The table lists the elastic constant C11, maximum zone-centre phonon frequency without LO shift and elastic constant C44 of 8 crystals that contain silicon, calculated with SevenNet-0 in SevenNet 0.13.0.

```
crystal    structure  C11 (GPa)  max. phonon at Γ, no LO shift (cm⁻¹)  C44 (GPa)
Pd2Si       P6_3/mmc      158.4                                 263.6      35.93
Ca2LaSiP        P4mm       53.8                                 300.4       3.61
Ti2WSi2       P4/mbm      274.7                                 436.1      82.97
CoCuW8Si2       P422      398.2                                 466.1      73.43
Co2IrSi6       P-3m1      177.4                                 388.9       0.15
Pd3RuSi8       Pm-3m      150.6                                 288.4       7.57
CoNiSiGe        P4mm      172.7                                 390.0      51.89
NiIrRuSi6       I4mm      141.0                                 332.7      22.29
```

The elastic constant C11 ranges from 53.8 GPa for Ca2LaSiP to 398.2 GPa for CoCuW8Si2. The maximum zone-centre phonon frequency without LO shift mostly rises with the elastic constant C11: a higher elastic constant C11 tends to come with a higher maximum zone-centre phonon frequency without LO shift. Compare Pd2Si and Ca2LaSiP: the elastic constant C11 is 158.4 GPa against 53.8 GPa, so higher for Pd2Si, but the maximum zone-centre phonon frequency without LO shift of Pd2Si, 263.6 cm⁻¹, is lower than the 300.4 cm⁻¹ of Ca2LaSiP. The 3 crystals that contain cobalt have a mean elastic constant C11 of 249.4 GPa, the others one of 155.7 GPa.

Not all of these crystals need be makeable: such calculations do not show this, and some exist only on paper.